# Computed values for crystals that contain boron: minimum direct gap, formation energy, density and mean nearest-neighbour distance

For each of 18 crystals that contain boron, the table gives the minimum direct gap, formation energy, density and mean nearest-neighbour distance as calculated with r2SCAN+D3(BJ) in VASP 6.6.1.

| crystal | structure | minimum direct gap (eV) | formation energy (eV/atom) | density (g/cm³) | mean nearest-neighbour distance (Å) |
|---|---|---|---|---|---|
| B4PN3 | R-3m | 3.21 | −0.84 | 2.176 | 1.51 |
| AlB5N6 | P-6m2 | 3.21 | −0.90 | 2.260 | 1.52 |
| AlBN2 | Pmm2 | 2.93 | −1.01 | 2.349 | 1.54 |
| ScB5N6 | P-62m | 2.82 | −1.13 | 2.677 | 1.50 |
| AlB7N8 | Cm | 2.66 | −1.26 | 2.333 | 1.46 |
| GaBN2 | Pmm2 | 2.35 | −0.57 | 3.810 | 1.55 |
| GaB3N4 | C2/m | 2.26 | −0.82 | 3.296 | 1.51 |
| AlB4P2N3 | Cm | 1.96 | −0.58 | 2.296 | 1.57 |
| AlB3PN3 | Pmm2 | 1.91 | −0.67 | 2.418 | 1.54 |
| AlBP2 | P3m1 | 1.63 | −0.29 | 2.629 | 2.08 |
| B2PN | Amm2 | 1.41 | −0.30 | 2.217 | 1.58 |
| AlGa2BAs4 | Pmm2 | 1.25 | 0.25 | 4.111 | 2.19 |
| B6PN5 | Amm2 | 1.22 | −0.90 | 2.286 | 1.48 |
| GaB3AsN3 | Pmm2 | 1.16 | −0.28 | 3.730 | 1.56 |
| AlB3AsN3 | Pmm2 | 1.15 | −0.48 | 3.081 | 1.56 |
| InB3PN3 | Pmm2 | 0.46 | −0.16 | 3.695 | 1.58 |
| B4PN3 | P-6m2 | 0.21 | −0.36 | 2.253 | 1.57 |
| InBN2 | Pmm2 | 0.16 | −0.06 | 4.741 | 1.62 |

Of the crystals listed, AlGa2BAs4 has the highest formation energy (0.25 eV/atom) and AlB7N8 the lowest formation energy (−1.26 eV/atom). Where the formation energy is higher, the mean nearest-neighbour distance is generally larger too.

Compare B4PN3 (R-3m) with AlBN2: the formation energy is −0.84 eV/atom for B4PN3 (R-3m) and −1.01 eV/atom for AlBN2, so higher for B4PN3 (R-3m), whereas the mean nearest-neighbour distance of B4PN3 (R-3m), 1.51 Å, is smaller than that of AlBN2, 1.54 Å. GaB3AsN3 and AlB4P2N3 likewise break the trend. The formation energy of GaB3AsN3 is higher, at −0.28 eV/atom compared with −0.58 eV/atom, whereas its mean nearest-neighbour distance is smaller: 1.56 Å against 1.57 Å for AlB4P2N3. Replacing one element by the next in its group raises the formation energy each time: AlBN2 −1.01 eV/atom, GaBN2 −0.57 eV/atom, InBN2 −0.06 eV/atom.